**Crystals that contain aluminium, computed effective hole mass and formation energy**

The table holds calculated effective hole mass and formation energy of 7 crystals that contain aluminium. Method: PBEsol. Program: VASP 6.6.1.

| crystal | structure | hole mass (mₑ) | formation energy (eV/atom) |
|---|---|---|---|
| Sc5Al2InN8 | Cmm2 | 0.49 | -1.5281 |
| LuYAl2O6 | Fm-3m | 0.73 | -3.3104 |
| Sc4AlGa3N8 | Cm | 0.60 | -1.2475 |
| Al5In2As7 | I-4m2 | 0.18 | -0.3544 |
| Al5InAs2P4 | P1 | 0.29 | -0.4672 |
| La2AlGaO6 | P4/mcc | 1.14 | -3.1249 |
| Al3Ga5Te2Se2S4 | P1 | 0.80 | -0.5111 |

The formation energy is highest for Al5In2As7 (-0.3544 eV/atom) and lowest for LuYAl2O6 (-3.3104 eV/atom). Sorted by effective hole mass, the crystals show a mostly falling formation energy. A crystal with a larger effective hole mass usually has a lower formation energy. Compare Al3Ga5Te2Se2S4 and Sc5Al2InN8. For Al3Ga5Te2Se2S4, the effective hole mass is 0.80 mₑ, for Sc5Al2InN8 it is 0.49 mₑ. So the effective hole mass of Al3Ga5Te2Se2S4 is larger. But the formation energy of Al3Ga5Te2Se2S4, -0.5111 eV/atom, is higher than that of Sc5Al2InN8, -1.5281 eV/atom. For the 3 crystals that contain indium, the formation energy averages -0.7832 eV/atom. For the remaining crystals it averages -2.0485 eV/atom.